I calculated the minimum direct gap, electron affinity, ionisation energy and surface energy of 8 films that contain oxygen with r2SCAN in GPAW 26.7.0, and the results are in the table below.

```
crystal,crystal structure,film,minimum direct gap (eV),electron affinity (eV),ionisation energy (eV),surface energy (J/m²)
MgSiO3(0001),R-3,9.1 Å,4.70,0.7,5.201,1.238
K2HBrO(100),P2_1/m,6.3 Å,3.99,0.7,4.709,0.220
SrSO3(010),P2_1/m,7.9 Å,4.63,1.4,5.852,0.673
Si2N2O(010),Cmc2_1,8.3 Å,3.70,3.1,6.748,2.251
ScNbO4(001),P2/c,5.1 Å,3.25,3.9,7.105,1.239
HfO2(001),Pbca,5.0 Å,3.81,3.9,7.640,1.833
ZrSO(100),P4/nmm,7.2 Å,2.20,3.9,6.130,1.011
LaVO4(110),I4_1/amd,7.9 Å,3.27,4.1,7.383,0.761
```

Of all the crystals here, MgSiO3(0001) has the largest minimum direct gap (4.70 eV), while ZrSO(100) has the smallest (2.20 eV). Looking down the columns, the crystals with the larger electron affinity usually have the smaller minimum direct gap. LaVO4(110) and ZrSO(100) go against this. The electron affinity of LaVO4(110) is larger (4.1 eV against 3.9 eV), but its minimum direct gap is larger than that of ZrSO(100) (3.27 eV against 2.20 eV).